# Comparison of point defects in crystals that contain cobalt by calculated density of states near the Fermi level and maximum atomic spin moment

The density of states near the Fermi level and maximum atomic spin moment of 7 point defects in crystals that contain cobalt are listed in the table below. All values were calculated with MS2 in VASP. The calculations were carried out on structures that had already been relaxed with PBEsol.

| crystal | crystal structure | defect | DOS within 0.4 eV of the Fermi level (states/eV per atom) | max. spin moment of an atom (μB) |
|---|---|---|---|---|
| Co3Sn2S2 | R-3m | S vacancy, cell of 27 atoms | 0.357 | 1.424 |
| AlCoNiRu | F-43m | Ni-on-Co antisite, cell of 32 atoms | 0.651 | 1.310 |
| FeCoNiPd | Pmmm | 25% Au | 0.422 | 3.078 |
| CoNiSi2 | Pmm2 | Ni-on-Co antisite, cell of 32 atoms | 0.241 | 0.589 |
| TaNbCo4 | F-43m | Co-on-Nb antisite, cell of 24 atoms | 0.914 | 1.660 |
| CoNiB | Fmmm | Ni vacancy, −2.4% biaxial strain in the (100) plane, cell of 23 atoms | 0.626 | 1.177 |
| Fe2Co3Cu3 | P-4m2 | 16.7% Ni | 0.590 | 2.826 |

The maximum atomic spin moment is largest for FeCoNiPd with 25% Au (3.078 μB) and smallest for the Ni-on-Co antisite in CoNiSi2 (0.589 μB). A clear correlation between density of states near the Fermi level and maximum atomic spin moment is not found in the present data.